# Calculated minimum direct gap and electron affinity of sheets that contain sulfur

For 9 sheets that contain sulfur, the minimum direct gap and electron affinity given below were calculated with HSE06+D3(BJ) in VASP. The crystal structures had been relaxed beforehand with PBE+D3(BJ).

<table>
<tr><th>crystal</th><th>form</th><th>minimum direct gap (eV)</th><th>electron affinity (eV)</th></tr>
<tr><td>SnSeS</td><td>single layer</td><td>1.82</td><td>5.0</td></tr>
<tr><td>GaS</td><td>turned 180°, S over a hollow</td><td>3.12</td><td>3.6</td></tr>
<tr><td>Sb4Se3S3</td><td>2 layers</td><td>1.66</td><td>4.0</td></tr>
<tr><td>InS</td><td>4 layers</td><td>1.91</td><td>4.4</td></tr>
<tr><td>SnS2</td><td>parallel, S over a deeper S</td><td>2.60</td><td>5.0</td></tr>
<tr><td>Bi2Se2S</td><td>parallel, Se over S</td><td>0.97</td><td>5.0</td></tr>
<tr><td>Al2SeS</td><td>single layer</td><td>3.52</td><td>3.7</td></tr>
<tr><td>Bi2S3</td><td>parallel, S over Bi</td><td>1.42</td><td>5.1</td></tr>
<tr><td>BiSbS3</td><td>2 layers</td><td>1.07</td><td>5.0</td></tr>
</table>

The electron affinity broadly decreases as the minimum direct gap increases across the table. SnS2 is an exception: its minimum direct gap is larger than that of Sb4Se3S3 (2.60 eV against 1.66 eV), yet its electron affinity is larger (5.0 eV against 4.0 eV). Splitting the table into the 3 crystals that contain bismuth and the rest gives a mean minimum direct gap of 1.15 eV for the first group and 2.44 eV for the second. The minimum direct gap ranges from 0.97 eV for Bi2Se2S to 3.52 eV for Al2SeS.